## Results for crystals that contain tellurium: density and band gap

The density and band gap shown here for 16 crystals that contain tellurium come from PBEsol+D3(BJ) calculations run in SIESTA 5.4.2.

```
crystal      structure  density (g/cm³)  band gap (eV)
MgTe          wurtzite              3.9          2.717
Na5Li3Te4        P-43m              3.3          2.569
Ca4Te3Se         Pm-3m              4.5          1.535
ZnTe          wurtzite              5.8          1.482
Mg3Zn3Te5S        P3m1              4.6          1.428
MgCd2Te3            Pm              5.3          1.365
KLaTe2            R-3m              5.1          1.331
Zn3CdTe4         P-43m              5.8          1.235
ZnCd3Te4         P-43m              6.0          0.964
CdTe          wurtzite              6.0          0.907
Zn3TeS2           P3m1              4.9          0.369
Ga2In2TeSe3         Pm              5.6          0.231
GaAgHg2Te4       I-42m              7.2          0.000
HgTe          wurtzite              8.1          0.000
Cd3TeS2           P3m1              5.4          0.000
Zn3HgTe2Se2       P3m1              6.3          0.000
```

The band gap and the density mostly move in opposite directions, so a larger band gap usually means a lower density. ZnTe doesn't follow this tendency: its band gap is larger than that of Zn3TeS2 (1.482 eV against 0.369 eV), yet its density is higher (5.8 g/cm³ against 4.9 g/cm³). ZnCd3Te4 breaks the pattern too when set against Cd3TeS2. Its band gap is larger (0.964 eV compared with 0.000 eV), but the density of ZnCd3Te4 (6.0 g/cm³) is higher than that of Cd3TeS2 (5.4 g/cm³). The 3 crystals that contain mercury have a mean density of 7.2 g/cm³, the others one of 5.1 g/cm³. The density ranges from 3.3 g/cm³ for Na5Li3Te4 up to 8.1 g/cm³ for HgTe.

Not all of these crystals are necessarily possible to make. Calculations of this kind can't tell, and some of them exist only on paper.